This table lists the band gap and maximum zone-centre phonon frequency without LO shift of 6 crystals of space group I4_1/amd that contain boron, calculated with PBEsol in VASP.

| crystal | band gap (eV) | max. phonon at Γ, no LO shift (cm⁻¹) |
|---|---|---|
| WB | 0.0 | 647.82 |
| MoB | 0.0 | 672.43 |
| CrB | 0.0 | 839.67 |
| NbBO4 | 2.8 | 976.28 |
| TaBO4 | 3.5 | 986.99 |
| Li3BN2 | 3.2 | 1725.59 |

Across the table, the maximum zone-centre phonon frequency without LO shift mostly rises with the band gap, though not in every case. TaBO4 and Li3BN2 run against the tendency: with a band gap of 3.5 eV against 3.2 eV, TaBO4 has the larger band gap, whereas its maximum zone-centre phonon frequency without LO shift, 986.99 cm⁻¹ against 1725.59 cm⁻¹, is lower.